Films with (0001) faces that contain oxygen compared by minimum direct gap, ionisation energy and mean nearest-neighbour distance

We calculated the minimum direct gap, ionisation energy and mean nearest-neighbour distance of 8 films with (0001) faces that contain oxygen with PBE in GPAW, and the results are listed below.

| crystal | crystal structure | film | minimum direct gap (eV) | ionisation energy (eV) | mean nearest-neighbour distance (Å) |
|---|---|---|---|---|---|
| Rh2O3(0001) | R-3c | 9.4 Å | 0.440 | 5.0 | 1.9980 |
| InCu3O2(0001) | R-3m | 6.5 Å | 0.905 | 4.7 | 1.9449 |
| Cu6Ag2SO3(0001) | – | 12 Å, S at the surface | 0.989 | 5.2 | 1.9690 |
| Si2SeO3(0001) | – | 7 Å, Se at the surface | 2.354 | 6.4 | 1.7112 |
| Si2SO3(0001) | – | 7 Å, S at the surface | 2.826 | 7.1 | 1.6873 |
| SiO2(0001) | P3_221 | 7.3 Å | 3.518 | 8.5 | 1.6014 |
| GeO2(0001) | P3_121 | 11.6 Å | 3.568 | 8.3 | 1.7707 |
| Al2O3(0001) | R-3c | 6.6 Å | 4.888 | 6.8 | 1.8000 |

A higher ionisation energy mostly goes with a larger minimum direct gap here, although the trend is not strict. Not all crystals follow this pattern. The ionisation energy is higher for SiO2(0001) (8.5 eV) than for Al2O3(0001) (6.8 eV), whereas the minimum direct gap of SiO2(0001) (3.518 eV) is smaller than that of Al2O3(0001) (4.888 eV). The minimum direct gap ranges from 0.440 eV for Rh2O3(0001) up to 4.888 eV for Al2O3(0001).